## On the electron affinity, ionisation energy and band gap of films that contain oxygen

The following table gives the electron affinity, ionisation energy and band gap of 8 films that contain oxygen. Every value in it was calculated with HSE03 in VASP. The crystal structures had been relaxed beforehand with a different method, r2SCAN.

```
crystal        crystal structure    film  electron affinity (eV)  ionisation energy (eV)  band gap (eV)
ScOF(010)                 P2_1/c   5.1 Å                    1.25                   4.554          3.301
HfGeN2O(010)                  Cc  12.3 Å                    2.70                   5.414          2.713
ZnO(110)               rock salt   4.5 Å                    5.28                   5.451          0.169
MgZnO2(11-20)                R3m   8.1 Å                    3.18                   6.371          3.192
Zn2AgBO4(100)              I-42m  11.8 Å                    5.33                   7.201          1.867
NbInO4(001)                 P2/c  10.3 Å                    3.77                   7.650          3.880
BiVO4(001)                I4_1/a   8.7 Å                    5.00                   7.869          2.873
TiSiO4(010)                 Cmmm   9.4 Å                    6.41                   8.194          1.782
```

If we sort the table by band gap, ZnO(110) comes at one end with 0.169 eV and NbInO4(001) at the other with 3.880 eV. Where the electron affinity is larger, the band gap is mostly smaller. Not every pair fits. For NbInO4(001) and HfGeN2O(010) the electron affinity is 3.77 eV and 2.70 eV, the band gap 3.880 eV and 2.713 eV, so NbInO4(001) has the larger band gap in spite of its larger electron affinity. For ZnO(110) and Zn2AgBO4(100) the electron affinity is nearly the same, 5.28 eV and 5.33 eV, whereas the band gap is clearly different, 0.169 eV and 1.867 eV. If I average the band gap over the 3 crystals that contain zinc, I get 1.743 eV. For the rest the mean is 2.910 eV.